## Calculated mean nearest-neighbour distance and density of crystals that contain aluminium

For 11 crystals that contain aluminium I computed mean nearest-neighbour distance and density at the PET-OMAD-S level in UPET. The table gives the values. I did not calculate the mean atomic mass. It is taken from the formula of each crystal.

| crystal | mean atomic mass (u) | mean nearest-neighbour distance (Å) | density (g/cm³) |
|---|---|---|---|
| AlIn3Hg2Se8 (C2) | 100.3 | 2.5413 | 6.024 |
| Ta3AlC2 (P6_3/mmc) | 99.0 | 2.2889 | 12.572 |
| AlGa4As3P2 (R3m) | 59.3 | 2.3996 | 4.535 |
| SrAlSnH (P3m1) | 58.6 | 2.1893 | 4.544 |
| LaAl2BiO6 (P4_2/mcm) | 49.8 | 2.0205 | 7.644 |
| AlGa2AsP4 (P-4m2) | 45.7 | 2.3823 | 3.581 |
| Al2GaInN4 (P2/m) | 36.8 | 2.0817 | 6.308 |
| Al2GaInO6 (P-3m1) | 33.5 | 1.9168 | 5.410 |
| Al6Cu (C2/m) | 32.2 | 2.7402 | 3.489 |
| LiAl (Fd-3m) | 17.0 | 2.7358 | 1.787 |
| Li9Al4 (P-1) | 13.1 | 2.6764 | 1.336 |

In most cases a higher density goes along with a smaller mean nearest-neighbour distance. Ta3AlC2 and Al2GaInO6 are an exception. Ta3AlC2 has the higher density (12.572 g/cm³ against 5.410 g/cm³). Yet its mean nearest-neighbour distance is larger, at 2.2889 Å against 1.9168 Å.